Listed below are 11 films with (010) faces. For each, the work function and surface energy were calculated with PBE, using the unnamed code.

```
crystal,crystal structure,film,work function (eV),surface energy (J/m²)
Fe3Se4(010),C2/m,6.8 Å,4.9,0.5
Ta2Mo3(010),Fmmm,6.9 Å,4.7,2.7
NiPtSiGe(010),P2_1/m,5.4 Å,4.7,1.4
Ni3PdSi4(010),P2_1/m,6.8 Å,4.6,1.6
TiSi2(010),Immm,8.5 Å,4.3,1.8
TiAl2(010),Cmmm,18.2 Å,4.3,1.6
Al2NiCu(010),Cm,7.3 Å,4.2,1.7
TaNb2N3(010),Amm2,7.4 Å,4.2,2.9
CaSb2(010),P2_1/m,6.4 Å,4.0,0.6
YbBiSb(010),Amm2,9.1 Å,3.7,0.7
TiSi(010),Cmmm,4.2 Å,3.7,1.0
```

The work function varies without a clear pattern when the crystals are compared by surface energy. The surface energy ranges from 0.5 J/m² for Fe3Se4(010) to 2.9 J/m² for TaNb2N3(010).